We ran PBE in VASP 6.6.1 on 12 crystals that contain tantalum. What came out is the density of states near the Fermi level and volume per atom you see in the table. The mean atomic mass is here for reference. It's fixed by the formula, not computed.

\begin{tabular}{lrrrr}
\hline
crystal & structure & mean atomic mass (u) & DOS within 0.2 eV of the Fermi level (states/eV per atom) & volume per atom (Å³) \\
\hline
Cs2TaBiS6 & Fm-3m & 84.8 & 0.80 & 28.737 \\
Ta4PBr & P4mm & 139.1 & 0.65 & 20.025 \\
ZrTa2 & I4/mmm & 151.0 & 1.29 & 19.900 \\
TaGeSnC & P3m1 & 96.1 & 0.53 & 18.708 \\
Ta2NbRu3 & P4/mmm & 126.3 & 0.76 & 16.097 \\
TaNbP2 & Cm & 84.0 & 0.18 & 15.997 \\
TaRu2W & Pmmm & 141.7 & 1.10 & 15.519 \\
TaCr2W2 & I4/mmm & 130.5 & 0.47 & 14.840 \\
CaTa2PbO6 & I-42m & 70.5 & 0.35 & 13.183 \\
TaSi4C5 & P3m1 & 35.3 & 0.27 & 11.306 \\
TaNb3N4 & R-3m & 64.5 & 0.46 & 10.796 \\
TiTa3VC5 & I4mm & 70.2 & 0.41 & 10.675 \\
\hline
\end{tabular}

The volume per atom runs from 10.675 Å³ for TiTa3VC5 up to 28.737 Å³ for Cs2TaBiS6. Now compare the volume per atom with the mean atomic mass. A larger volume per atom mostly comes with a higher mean atomic mass. Here's an exception. The volume per atom of Cs2TaBiS6, 28.737 Å³, is larger than the 15.519 Å³ of TaRu2W. Even so, the mean atomic mass of Cs2TaBiS6 is lower: 84.8 u, where TaRu2W has 141.7 u.

Keep this in mind: some of these crystals exist only on paper. Calculations of this kind do not show which ones can be made.